## Electron affinity, ionisation energy and band gap computed for films that contain lithium

For 8 films that contain lithium, electron affinity, ionisation energy and band gap were calculated with PBE+D3(BJ) using GPAW. The results are given below. Prior to these calculations, all structures were relaxed with PBEsol.

```
crystal	crystal structure	film	electron affinity (eV)	ionisation energy (eV)	band gap (eV)
LiGaS2(10-10)	P-3m1	12.2 Å	4.7	6.23	1.52
LiSbS2(001)	C2/c	8.2 Å	3.9	4.33	0.45
LiInTe2(11-20)	P3m1	4.5 Å	3.6	5.78	2.14
LiSbTe2(11-20)	R-3m	4.3 Å	3.2	4.38	1.22
Li3AlGa2O6(010)	C2/m	8.6 Å	3.0	5.72	2.70
Na4Li2S3(111)	–	11 Å, Li at the surface	2.4	5.15	2.79
Li2HCl(10-10)	R-3m	5.8 Å	1.3	5.36	4.08
LiF(001)	rock salt	16.0 Å	0.8	7.62	6.82
```

Electron affinity and band gap tend to move in opposite directions in this table. The tendency does not hold for LiGaS2(10-10) compared with LiSbS2(001). Although the electron affinity of LiGaS2(10-10) is larger (4.7 eV against 3.9 eV), its band gap, 1.52 eV, is larger than the 0.45 eV of LiSbS2(001). Band gap ranges from 0.45 eV for LiSbS2(001) to 6.82 eV for LiF(001).